The band gap and longitudinal speed of sound of crystals that contain lithium

For 14 crystals that contain lithium I calculated the band gap and longitudinal speed of sound with PBE, using VASP, and the following table sets out the results.

| crystal | structure | band gap (eV) | longitudinal speed of sound (km/s) |
|---|---|---|---|
| LiNbO3 | R3c | 3.5 | 6.317 |
| LiMgOs2O6 | R32 | 0.0 | 5.949 |
| CaLiMg2 | P4/mmm | 0.0 | 5.579 |
| Li8Se3S | Pm-3m | 3.0 | 5.299 |
| Li3LaSbP | P3m1 | 0.3 | 4.652 |
| NaLiH4Cl2O2 | Cmcm | 5.1 | 4.626 |
| Li2LaAl | Heusler | 0.0 | 4.597 |
| LiPd3 | Cu3Au type | 0.0 | 4.366 |
| LiZn5 | P-62m | 0.0 | 4.122 |
| Li2CdCl4 | spinel | 3.6 | 3.901 |
| Li2LaIn | Heusler | 0.0 | 3.890 |
| KLi2AgF4 | I-4 | 2.6 | 3.885 |
| LiAgF2 | P3m1 | 1.7 | 3.690 |
| K2LiSb | Cmcm | 0.8 | 3.269 |

At one end of the range in longitudinal speed of sound stands LiNbO3 with 6.317 km/s, at the other K2LiSb with 3.269 km/s. In this set, the band gap and the longitudinal speed of sound appear to vary independently of each other. The mean longitudinal speed of sound is 5.631 km/s for the 3 crystals that contain oxygen and 4.295 km/s for all others.